For 17 crystals that contain selenium, the table gives the formation energies as calculated with PBE+D3(BJ) in VASP. The column of mean atomic mass is derived from the formula rather than calculated.

| crystal | structure | formation energy (eV/atom) | mean atomic mass (u) |
|---|---|---|---|
| HgPbSe2 | P-6m2 | -0.1097 | 141.4 |
| AgSbP2Se6 | C2 | -0.1196 | 76.5 |
| BiSb3Se5S | Cm | -0.2746 | 100.1 |
| NbSbTe2Se2 | P-6m2 | -0.3430 | 104.6 |
| SiSe2 | CdI2 type | -0.3592 | 62.0 |
| Re4Se3S5 | Pm | -0.3616 | 95.2 |
| VSbSe4 | P2/m | -0.3943 | 81.4 |
| Bi4Se3S3 | P2/m | -0.4269 | 116.9 |
| Re2W2Se5S3 | P3m1 | -0.4408 | 102.6 |
| Sn4TeSeS6 | R3m | -0.4489 | 72.8 |
| W3SnSe3S5 | P3m1 | -0.5617 | 89.0 |
| HfPt2TeSe5 | Cm | -0.5876 | 121.2 |
| HfSnTeSe3 | Cm | -0.7139 | 110.3 |
| KTlSeO | Pmm2 | -0.7327 | 84.6 |
| ZrTaTe2Se2 | Cm | -0.7879 | 114.2 |
| Ti4TeSeS6 | Pm | -1.2803 | 49.2 |
| Hf4SeS7 | Pm | -1.6459 | 84.8 |

No evident pattern links the mean atomic mass to the formation energy among these crystals. Nearly equal in mean atomic mass (84.6 u and 84.8 u), KTlSeO and Hf4SeS7 differ clearly in formation energy (-0.7327 eV/atom and -1.6459 eV/atom). At the extremes of formation energy stand HgPbSe2 with -0.1097 eV/atom and Hf4SeS7 with -1.6459 eV/atom.